Using GPAW with LDA, we calculated the density and mean nearest-neighbour distance of 9 crystals of four elements, and the results are collected in the table. The mean atomic mass needs no calculation beyond the formula itself.

| crystal | density (g/cm³) | mean nearest-neighbour distance (Å) | mean atomic mass (u) |
|---|---|---|---|
| SbAsTeSe2 (R3m) | 6.5 | 2.756 | 96 |
| Na2Ag2SeS (P4mm) | 5.4 | 2.717 | 62 |
| AlGaBiAs (I2_12_12_1) | 6.0 | 2.516 | 95 |
| YZnAgP2 (P3m1) | 5.9 | 2.514 | 65 |
| MgZn2AsP (P3m1) | 5.0 | 2.484 | 52 |
| Al4TeSeS2 (P3m1) | 3.3 | 2.423 | 47 |
| ZnCd2SeS2 (Cm) | 5.3 | 2.380 | 72 |
| BaSrCuO3 (Imm2) | 6.2 | 2.127 | 56 |
| ZrTiSi2O8 (Immm) | 4.7 | 1.829 | 27 |

- Values of mean nearest-neighbour distance range from 1.829 Å for ZrTiSi2O8 up to 2.756 Å for SbAsTeSe2.
- Across the table, mean atomic mass mostly increases along with mean nearest-neighbour distance, so a larger mean nearest-neighbour distance tends to mean a higher mean atomic mass.
- For Na2Ag2SeS (mean nearest-neighbour distance 2.717 Å, mean atomic mass 62 u) and ZnCd2SeS2 (mean nearest-neighbour distance 2.380 Å, mean atomic mass 72 u), the tendency fails: the larger mean nearest-neighbour distance belongs to Na2Ag2SeS, yet its mean atomic mass is lower.
- Al4TeSeS2 is another exception: its mean nearest-neighbour distance is larger than that of BaSrCuO3 (2.423 Å vs. 2.127 Å), yet its mean atomic mass is lower (47 u vs. 56 u).